Computed defect formation energy, outward shift of the neighbours and maximum shift of a host atom of point defects in crystals that contain arsenic

The table lists 13 point defects in crystals that contain arsenic. For each one it gives the defect formation energy, outward shift of the neighbours and maximum shift of a host atom. All values were calculated with r2SCAN in VASP 6.6.1.

| crystal | crystal structure | defect | defect formation energy (eV) | mean outward shift of neighbours (Å) | max. shift of a host atom (Å) |
|---|---|---|---|---|---|
| Ga3SbAs2 | Cm | Sb-on-As antisite (site 1 of 4), cell of 36 atoms | 0.574 | 0.13 | 0.151 |
| SrPtAs | P6_3/mmc | Pt vacancy, cell of 23 atoms | 1.177 | 0.07 | 0.068 |
| MgBe2As2 | P-3m1 | Be vacancy, cell of 44 atoms | 1.326 | 0.04 | 0.117 |
| RbZn4As3 | P4/mmm | As-on-Zn antisite, cell of 32 atoms | 2.189 | 0.06 | 0.190 |
| CdAs2 | I4_122 | Cd-on-As antisite, cell of 24 atoms | 2.376 | 0.26 | 0.346 |
| Na6AsPS8 | P-4 | As-on-S antisite (next to 1 P), cell of 32 atoms | 2.461 | 0.06 | 0.216 |
| Al3GaSb3As | R3m | Ga vacancy, cell of 31 atoms | 2.928 | -0.18 | 0.229 |
| SrCaAsI | Pmm2 | Sr vacancy, cell of 31 atoms | 3.296 | -0.93 | 2.002 |
| B3AsP2 | I-4m2 | B vacancy (next to 4 P), cell of 29 atoms | 4.180 | 0.04 | 0.060 |
| Al5InSb3As3 | P3m1 | As vacancy (next to 4 Al), cell of 35 atoms | 4.201 | -0.22 | 0.735 |
| Ta2Nb2AsP3 | Cm | Ta vacancy (next to 6 P), cell of 23 atoms | 4.318 | 0.00 | 0.065 |
| BaAgAs | P6_3/mmc | Ba vacancy, cell of 23 atoms | 4.419 | -0.03 | 0.116 |
| Al4GaAsP4 | Cm | P vacancy (site 1 of 4), cell of 29 atoms | 4.837 | -0.17 | 0.244 |

The outward shift of the neighbours ranges from -0.93 Å for the Sr vacancy in SrCaAsI up to 0.26 Å for the Cd-on-As antisite in CdAs2. Crystals with a larger outward shift of the neighbours mostly have a lower defect formation energy. The rule is not strict, though. The Ba vacancy in BaAgAs and the Sr vacancy in SrCaAsI go against the trend. The outward shift of the neighbours is -0.03 Å for the Ba vacancy in BaAgAs and -0.93 Å for the Sr vacancy in SrCaAsI. But the defect formation energy is 4.419 eV for the Ba vacancy in BaAgAs and 3.296 eV for the Sr vacancy in SrCaAsI, so it is higher for the Ba vacancy in BaAgAs. The defect energies refer to the pure elements as the source and sink of atoms. The defects themselves are neutral.